Computed maximum atomic spin moments for a set of crystals of space group P4/mmm

Listed in the table are the maximum atomic spin moments of 15 crystals of space group P4/mmm, computed with HSE06 using the VASP code. Keep in mind that a different method, r2SCAN, was used to relax the crystal structures before these calculations were done. The mean atomic mass in the table is not a calculated result. It follows directly from the chemical formula.

```
crystal    mean atomic mass (u)  max. spin moment of an atom (μB)
RbFeF4                     36.2                              4.32
LuFe2BiO6                  59.2                              4.27
Ca2TaFeO6                  41.3                              4.26
Sr2TaFeO6                  50.8                              4.25
Ba2TaFeO6                  60.7                              4.24
Ba2NbFeO6                  51.9                              4.23
LaAl2FeO6                  34.5                              4.10
RbCoF3                     40.3                              2.78
KCoF3                      31.0                              2.77
CrSO6                      22.5                              1.58
Ba2RuSnO6                  59.0                              1.45
HfVO4                      48.9                              1.07
Ba2TiVO6                   46.9                              0.95
Ba2NbRuO6                  56.5                              0.83
ZnCuO2                     40.2                              0.78
```

Of all the crystals in the table, RbFeF4 has the largest maximum atomic spin moment, at 4.32 μB, and ZnCuO2 the smallest maximum atomic spin moment, at 0.78 μB. In this table the mean atomic mass and the maximum atomic spin moment show no clear relation to each other. Compare Ca2TaFeO6 4.26 μB, Sr2TaFeO6 4.25 μB, Ba2TaFeO6 4.24 μB. These crystals differ in one element only, taken from successive periods of the same group, and each step down brings a fall in maximum atomic spin moment.